Calculated lattice parameter a and lattice parameter b of crystals of space group P2/m that contain chlorine

We calculate the lattice parameter a and lattice parameter b of 12 crystals of space group P2/m that contain chlorine with PBE+D3(BJ) in GPAW, and the following table reports the results.

| crystal | a (Å) | b (Å) |
|---|---|---|
| ScCuCl4 | 5.8244 | 3.628 |
| NbAlBi2Cl2 | 6.5754 | 3.156 |
| AlCuCl4 | 5.7363 | 3.465 |
| CaMgCl4 | 6.1536 | 3.840 |
| GaCuCl4 | 5.7228 | 3.546 |
| YScCl2 | 6.0739 | 3.584 |
| CaMgCd2Cl8 | 6.6412 | 3.843 |
| ZrTiN2Cl2 | 6.0261 | 3.490 |
| NbAlAs2Cl2 | 6.0702 | 3.009 |
| Ga2Te2ICl | 5.9686 | 4.118 |
| YCuCl4 | 5.9328 | 3.827 |
| MgZnCl4 | 5.8127 | 3.581 |

Among these crystals, Ga2Te2ICl has the largest lattice parameter b, 4.118 Å, and NbAlAs2Cl2 the smallest, 3.009 Å. We find no clear connection between the lattice parameter b and the lattice parameter a of these crystals. The 3 crystals that contain aluminium have a mean lattice parameter b of 3.210 Å, the others one of 3.717 Å.